### A table of gap between filled and empty levels and defect formation energy for point defects in crystals that contain platinum

The table we put together listed the gap between filled and empty levels and defect formation energy of 8 point defects in crystals that contain platinum, all calculated with PBE+D3(BJ) in GPAW.

```
crystal     crystal structure                                                                     defect  gap between filled and empty levels (eV)  defect formation energy (eV)
HfPtSnSe6                P3m1                                        Hf-on-Pt antisite, cell of 36 atoms                                     0.000                        -1.936
PtSeS                    P3m1                                 Se vacancy (site 2 of 2), cell of 23 atoms                                     0.000                         1.937
HfPtS4                   P2/m  S interstitial, +1.6% biaxial strain in the (100) plane, cell of 25 atoms                                     0.000                         2.376
Pt2Sn2SeS7               P3m1                                          Sn interstitial, cell of 37 atoms                                     0.000                         0.977
PtSnSe2S2                P3m1                                               Pt vacancy, cell of 23 atoms                                     0.065                         3.288
HfPtSe3S                   Pm                                         S-on-Pt antisite, cell of 24 atoms                                     0.165                         1.952
PtSnS4                   P2/m                        S vacancy (next to 2 Pt and 1 Sn), cell of 23 atoms                                     0.273                         2.149
PtSn2S6                 P-3m1                                        Sn-on-Pt antisite, cell of 36 atoms                                     0.648                        -0.482
```

Between defect formation energy and gap between filled and empty levels we found no clear relation in this table. The 5 crystals that contain selenium had a mean gap between filled and empty levels of 0.046 eV, compared with 0.307 eV for the others.